Calculated density of states near the Fermi level and Fermi velocity of crystals that contain niobium

The table below lists the density of states near the Fermi level and Fermi velocity of 10 crystals that contain niobium, calculated at the PBEsol level with Elk 10.4.9. The mean atomic mass requires no calculation, as it is fixed by the chemical formula.

```
crystal             mean atomic mass (u)  DOS within 0.2 eV of the Fermi level (states/eV per atom)  mean Fermi velocity (×10⁵ m/s)
TaNbMo2 (P4/mmm)                  116.44                                                      0.587                             7.4
NbB (Cmcm)                         51.86                                                      0.236                             5.9
NbPtRu2 (Heusler)                 122.53                                                      1.322                             3.2
NbRe3 (Cmmm)                      162.88                                                      0.962                             5.3
ZrNbC2 (R-3m)                      52.04                                                      0.315                             6.3
NbRu (R-3m)                        96.99                                                      1.244                             4.3
NbMo3 (R-3m)                       95.19                                                      0.488                             7.5
TaNbN2 (P-3m1)                     75.47                                                      0.282                             4.4
Nb3Ag (Cu3Au type)                 96.65                                                      1.266                             3.8
NbP (zinc blende)                  61.94                                                      1.009                             3.0
```

In general, a higher density of states near the Fermi level goes along with a lower Fermi velocity in this set. For TaNbMo2 and TaNbN2 the tendency does not hold. With 0.587 states/eV per atom, the density of states near the Fermi level of TaNbMo2 is higher than the 0.282 states/eV per atom of TaNbN2, yet its Fermi velocity, 7.4 ×10⁵ m/s, is higher than 4.4 ×10⁵ m/s. The Fermi velocity ranges from 3.0 ×10⁵ m/s for NbP to 7.5 ×10⁵ m/s for NbMo3.